Calculated electron affinity and band gap for films with (11-20) faces

Let us work through a set of 11 films with (11-20) faces. Their electron affinity and band gap were calculated with GPAW 26.7.0 at the PBE0@PBE level and are listed below. The structures used here were relaxed beforehand with LDA.

```json
[
  {"crystal": "B3SbAsP(11-20)", "crystal structure": "P3m1", "film": "6.8 Å", "electron affinity (eV)": 4.098, "band gap (eV)": 1.597},
  {"crystal": "AlGaSbAs(11-20)", "crystal structure": "R3m", "film": "8.3 Å", "electron affinity (eV)": 3.543, "band gap (eV)": 1.992},
  {"crystal": "InAlN2(11-20)", "crystal structure": "P3m1", "film": "8.2 Å", "electron affinity (eV)": 3.614, "band gap (eV)": 2.835},
  {"crystal": "Si3Ge(11-20)", "crystal structure": "P3m1", "film": "7.7 Å, H-capped", "electron affinity (eV)": 2.594, "band gap (eV)": 2.938},
  {"crystal": "NaAlSeS(11-20)", "crystal structure": "R3m", "film": "12.6 Å", "electron affinity (eV)": 2.196, "band gap (eV)": 3.689},
  {"crystal": "Zn2CdTe3(11-20)", "crystal structure": "P3m1", "film": "4.3 Å", "electron affinity (eV)": 2.424, "band gap (eV)": 3.777},
  {"crystal": "Mg2ZnCdO4(11-20)", "crystal structure": "P3m1", "film": "6.6 Å", "electron affinity (eV)": 3.240, "band gap (eV)": 4.048},
  {"crystal": "SnC(11-20)", "crystal structure": "wurtzite", "film": "5.3 Å, H-capped", "electron affinity (eV)": 1.282, "band gap (eV)": 4.604},
  {"crystal": "Mg3ZnO4(11-20)", "crystal structure": "P3m1", "film": "6.4 Å", "electron affinity (eV)": 2.328, "band gap (eV)": 4.929},
  {"crystal": "NaNbO3(11-20)", "crystal structure": "R3c", "film": "10.8 Å", "electron affinity (eV)": 2.902, "band gap (eV)": 5.204},
  {"crystal": "Cs2ICl(11-20)", "crystal structure": "R-3m", "film": "10.0 Å", "electron affinity (eV)": 0.803, "band gap (eV)": 5.409}
]
```

In most rows, the electron affinity is smaller when the band gap is larger. This is a tendency rather than a strict rule. A departure from this is found for NaNbO3(11-20) and NaAlSeS(11-20). Although the band gap of NaNbO3(11-20) is larger (5.204 eV versus 3.689 eV), its electron affinity is larger (2.902 eV versus 2.196 eV). The electron affinity ranges from 0.803 eV for Cs2ICl(11-20) up to 4.098 eV for B3SbAsP(11-20).